**Selected films that contain oxygen and their calculated electron affinity, ionisation energy and minimum direct gap**

For 7 films that contain oxygen, the electron affinity, ionisation energy and minimum direct gap given here were obtained from calculations with r2SCAN+SOC, performed in the unnamed code. Prior to these calculations, the structures were relaxed with PBEsol.

```
crystal           crystal structure                    film  electron affinity (eV)  ionisation energy (eV)  minimum direct gap (eV)
ZrHfO4(100)                   I-4m2                   8.0 Å                    2.52                    7.03                     4.86
ThAgPO(100)                       –  8 Å, Th at the surface                    3.08                    3.26                     0.18
ThHfAg2P2O2(100)                  –  8 Å, Hf at the surface                    3.61                    4.06                     0.53
ThZrAg2P2O2(100)                  –  8 Å, Zr at the surface                    3.63                    3.95                     0.41
InCuO2(11-20)                  P3m1                   3.4 Å                    4.04                    5.08                     1.14
Mg3Zn2HgO6(100)                  C2                  14.7 Å                    4.52                    6.10                     1.63
GeO2(0001)                   P3_121                   9.5 Å                    4.65                    8.63                     4.06
```

Among the crystals in the table, ZrHfO4(100) has the largest minimum direct gap, at 4.86 eV, and ThAgPO(100) has the smallest minimum direct gap, at 0.18 eV. The table shows a tendency for the minimum direct gap to increase along with the ionisation energy, such that crystals with a higher ionisation energy mostly have a larger minimum direct gap. GeO2(0001) and ZrHfO4(100) do not follow the tendency. The ionisation energy is 8.63 eV for GeO2(0001) and 7.03 eV for ZrHfO4(100), so higher for GeO2(0001), while the minimum direct gap of GeO2(0001) (4.06 eV) is smaller than that of ZrHfO4(100) (4.86 eV). The 3 crystals that contain thorium have a mean minimum direct gap of 0.37 eV, while the remaining crystals have a mean of 2.92 eV.